For 10 crystals of four elements we tabulate the elastic constant C11 and elastic constant C13. These are computed results, obtained with PBEsol using the unnamed plane-wave code.

```
crystal      structure  C11 (GPa)  C13 (GPa)
LiAgB2Se4          I-4        113         60
TiTaNbRu3         P4mm        408        188
GaHgSbTe           R3m         74         29
Mg2Cd2TeSe3        R3m         70         32
ZrTiPb2O6         P4mm        247         84
Ta2Nb3MoC6        P3m1        616        218
CuAgIrRu          P4mm        416        164
K2ZnHgAs2        P-6m2         93          9
AlGa2AsP2         P3m1        152         40
SrCdSnH2          P3m1         99         21
```

The highest elastic constant C11 in the table belongs to Ta2Nb3MoC6, at 616 GPa, and the lowest to Mg2Cd2TeSe3, at 70 GPa. There is a tendency, rather than a strict rule, for a higher elastic constant C13 to accompany a higher elastic constant C11. The trend does not hold for Mg2Cd2TeSe3 and K2ZnHgAs2. Although the elastic constant C13 of Mg2Cd2TeSe3 is higher (32 GPa against 9 GPa), its elastic constant C11 of 70 GPa is lower than the 93 GPa of K2ZnHgAs2.